## Mean nearest-neighbour distance and surface energy of films that contain titanium

The mean nearest-neighbour distance and surface energy given here for 16 films that contain titanium are calculated values, obtained with rigid-ion Morse in LAMMPS.

| crystal | crystal structure | film | mean nearest-neighbour distance (Å) | surface energy (J/m²) |
|---|---|---|---|---|
| ZrTiO4(001) | C2/m | 7.2 Å | 1.925 | 2.6 |
| TiO2(110) | I4_1/amd | 6.7 Å | 1.835 | 2.2 |
| MgTiO3(11-20) | R3c | 7.6 Å | 1.897 | 1.8 |
| ZrTi3O8(100) | Cmmm | 9.9 Å | 1.912 | 1.8 |
| TiGeO4(001) | P2_1/c | 4.9 Å | 1.804 | 1.8 |
| TiNiO3(10-11) | R-3 | 8.4 Å | 1.858 | 1.8 |
| Sr2ZrTiO6(100) | I4/m | 11.2 Å | 2.067 | 1.7 |
| CaTiO3(100) | Pnma | 10.9 Å | 1.985 | 1.7 |
| TiSiO4(010) | Cmmm | 12.5 Å | 1.799 | 1.7 |
| TiSnO4(100) | I-4m2 | 7.6 Å | 1.905 | 1.7 |
| Sr2TiSnO6(100) | P4/mbm | 11.3 Å | 2.052 | 1.7 |
| TiZnO3(11-20) | R3c | 5.1 Å | 1.871 | 1.6 |
| Sc2TiSiO7(010) | Cm | 13.2 Å | 1.754 | 1.5 |
| MgTi2O5(001) | Cmcm | 15.2 Å | 1.856 | 1.4 |
| Sr2TiO4(001) | I4/mmm | 18.8 Å | 2.141 | 0.7 |
| Ba2TiO4(001) | I4/mmm | 20.2 Å | 2.206 | 0.6 |

In the present data, the surface energy and the mean nearest-neighbour distance are not related in any evident way.